### Results for crystals that contain cadmium: elastic constant C11 and longitudinal speed of sound

Using MACE at the MACE-MPA-0 level, we calculated the elastic constant C11 and longitudinal speed of sound of 11 crystals that contain cadmium. The values are listed below.

```
crystal            structure  C11 (GPa)  longitudinal speed of sound (km/s)
SrCd2Sb2               P-3m1      65.77                                 3.2
CdSnSb2                I-42d      50.30                                 3.2
Cd4Te2SeS               P3m1      55.64                                 3.3
CdSnAsP                  R3m      83.25                                 3.6
CdPt3             Cu3Au type     220.64                                 3.8
NaCdAgSiS4               I-4      56.63                                 4.3
LiCdAgSiS4               I-4      63.26                                 4.3
MgCdO2                   R3m     142.27                                 5.3
MgIn4CdO8              F-43m     171.48                                 5.6
ZrCdO3      cubic perovskite     288.24                                 6.1
MgCdO2                P4/mmm     233.14                                 6.2
```

There is a general tendency for the longitudinal speed of sound to rise with the elastic constant C11: a higher elastic constant C11 mostly goes with a higher longitudinal speed of sound. Compare CdSnAsP with NaCdAgSiS4: CdSnAsP has the higher elastic constant C11 (83.25 GPa against 56.63 GPa) but the lower longitudinal speed of sound (3.6 km/s against 4.3 km/s). A further exception is CdPt3 compared with MgCdO2 (R3m): CdPt3 has the higher elastic constant C11 (220.64 GPa against 142.27 GPa), yet its longitudinal speed of sound is lower (3.8 km/s against 5.3 km/s).